Values: elastic constant C44, formation energy, Young's modulus and elastic constant C13 of 9 crystals of space group I-4, obtained from PET-MAD-S 1.6 calculations run in UPET 0.3.1.

\begin{tabular}{lrrrr}
\hline
crystal & C44 (GPa) & formation energy (eV/atom) & Young's modulus (GPa) & C13 (GPa) \\
\hline
NbZn2BAs4 & 33.38 & -0.0383 & 71.13 & 65.69 \\
Cu2HgSiSe4 & 31.58 & -0.3322 & 61.23 & 53.33 \\
Li2AlInS4 & 31.87 & -1.3334 & 54.61 & 37.95 \\
Cu2HgSnSe4 & 28.97 & -0.3255 & 52.29 & 50.17 \\
MgCu2SnTe4 & 25.40 & -0.3965 & 44.95 & 39.14 \\
AlGaAg2Te4 & 22.84 & -0.4012 & 44.88 & 38.28 \\
La4ZnHgSe8 & 14.41 & -1.7489 & 43.93 & 35.71 \\
MgHfCu2Te4 & 15.72 & -0.5234 & 29.59 & 44.71 \\
ZnCdCl4 & 7.46 & -1.3442 & 8.13 & 9.86 \\
\hline
\end{tabular}

Where the formation energy is higher, the elastic constant C13 tends to be higher too. Cu2HgSnSe4 goes against this: its formation energy is higher than that of Cu2HgSiSe4 (-0.3255 eV/atom against -0.3322 eV/atom), yet its elastic constant C13 is lower (50.17 GPa against 53.33 GPa).